The following table contains the maximum atomic spin moment and maximum gap near the Fermi level of 6 point defects in crystals that contain zinc. None of the values are measured. They were obtained from calculations with LDA in VASP 6.6.1. All structures had first been relaxed using PBEsol, and these calculations start from the relaxed geometries.

| crystal | crystal structure | defect | max. spin moment of an atom (μB) | max. gap near the Fermi level (eV) |
|---|---|---|---|---|
| ZnS | P6_3mc | Zn vacancy (site 3 of 3), cell of 35 atoms | 0.00 | 1.82 |
| MgZnGe2O6 | R3 | B-doped, cell of 40 atoms | 0.19 | 2.68 |
| Zn2SiO4 | I-42d | Zn vacancy, cell of 27 atoms | 0.19 | 2.92 |
| MgZn2CdO4 | Pm | Cd vacancy, cell of 31 atoms | 0.27 | 1.07 |
| MgZnO2 | Pmn2_1 | Ag-doped, cell of 32 atoms | 0.30 | 1.28 |
| ZnSiO3 | C2/m | O interstitial, cell of 31 atoms | 0.99 | 2.68 |

The maximum atomic spin moment ranges from 0.00 μB for the Zn vacancy in ZnS to 0.99 μB for the O interstitial in ZnSiO3. No clear connection between the maximum atomic spin moment and the maximum gap near the Fermi level can be seen among these crystals.